# Calculated values of density of states near the Fermi level and Fermi velocity for elemental crystals

We calculated the density of states near the Fermi level and Fermi velocity of 15 elemental crystals with PW91 in Elk 10.4.9. The table reports the results. A separate relaxation with PBEsol supplied the crystal structures.

| crystal | structure | DOS within 0.2 eV of the Fermi level (states/eV per atom) | mean Fermi velocity (×10⁵ m/s) |
|---|---|---|---|
| Ti | fcc | 1.7 | 3.554 |
| Cu | fcc | 0.3 | 11.012 |
| Ni | fcc | 1.6 | 2.895 |
| In | bcc | 0.5 | 15.173 |
| In | fcc | 0.5 | 14.262 |
| Au | fcc | 0.3 | 13.496 |
| Rh | fcc | 1.3 | 6.233 |
| Ti | P6/mmm | 1.0 | 2.333 |
| Al | P6_3/mmc | 0.4 | 13.012 |
| Pd | hcp | 2.3 | 2.540 |
| La | bcc | 2.8 | 3.115 |
| Ir | fcc | 0.9 | 8.006 |
| Ti | hcp | 1.1 | 2.759 |
| Co | hcp | 0.8 | 3.803 |
| Ta | bcc | 1.3 | 6.122 |

Of all crystals in the table, In (bcc) has the highest Fermi velocity, at 15.173 ×10⁵ m/s. The lowest Fermi velocity belongs to Ti (P6/mmm), at 2.333 ×10⁵ m/s. On the whole, the crystals with the higher density of states near the Fermi level are those with the lower Fermi velocity. The tendency does not hold for Ti (fcc) and Ti (P6/mmm). Although the density of states near the Fermi level is higher for Ti (fcc), at 1.7 states/eV per atom compared with 1.0 states/eV per atom, its Fermi velocity of 3.554 ×10⁵ m/s is higher than the 2.333 ×10⁵ m/s of Ti (P6/mmm).